For this exercise I calculated the formation energy, elastic constant C33 and estimated Vickers hardness of 15 crystals that contain indium with PET-OMat-S, running UPET, and collected the results in the table below. The mean atomic mass in the table is not a result of the calculations. It follows from the formula alone.

| crystal | mean atomic mass (u) | formation energy (eV/atom) | C33 (GPa) | estimated Vickers hardness (GPa) |
|---|---|---|---|---|
| Al2Ga2InP5 (R3m) | 46.3 | −0.45 | 155 | 6.58 |
| Al2In3P5 (I-4m2) | 55.3 | −0.37 | 99 | 5.61 |
| AlIn2N3 (P3m1) | 49.8 | −0.36 | 291 | 9.94 |
| AlIn2P3 (P3m1) | 58.3 | −0.34 | 131 | 5.35 |
| Ga2InAs3 (I-4m2) | 79.8 | −0.28 | 83 | 4.70 |
| AlGa2In3As6 (P31m) | 80.0 | −0.28 | 113 | 4.46 |
| Ga2InAs3 (P6_3mc) | 79.8 | −0.27 | 120 | 4.76 |
| In7As6P (R3) | 91.7 | −0.23 | 96 | 4.03 |
| In4As3P (I-42m) | 89.4 | −0.23 | 75 | 4.11 |
| In7As5P2 (R3m) | 88.6 | −0.23 | 100 | 4.12 |
| Al2In5Sb2P5 (R3m) | 73.3 | −0.22 | 109 | 4.21 |
| GaIn2Sb2As (I-4m2) | 103.0 | −0.15 | 61 | 3.33 |
| In6Sb5N (P-4m2) | 109.3 | 0.06 | 55 | 2.80 |
| In6AsN5 (P31m) | 69.5 | 0.06 | 184 | 6.81 |
| In5As2N3 (I-4m2) | 76.6 | 0.09 | 94 | 4.17 |

The highest elastic constant C33 in the table belongs to AlIn2N3 (291 GPa), the lowest to In6Sb5N (55 GPa). A higher estimated Vickers hardness tends to come with a higher elastic constant C33 here, although the pattern is not strict.

Not every pair fits. The elastic constant C33 of Ga2InAs3 (I-4m2) is lower than that of In7As5P2 (83 GPa against 100 GPa), although the estimated Vickers hardness of Ga2InAs3 (I-4m2) is higher (4.70 GPa against 4.12 GPa). Another pair that breaks the pattern is Al2In3P5 and AlGa2In3As6. Of the two, Al2In3P5 has the higher estimated Vickers hardness (5.61 GPa against 4.46 GPa), but its elastic constant C33 of 99 GPa is lower than the 113 GPa found for AlGa2In3As6. Averaged over the 3 crystals that contain antimony, the elastic constant C33 is 75 GPa, against 128 GPa for the rest.

Whether all of these crystals can be made is not something these calculations show. Some of them exist only on paper.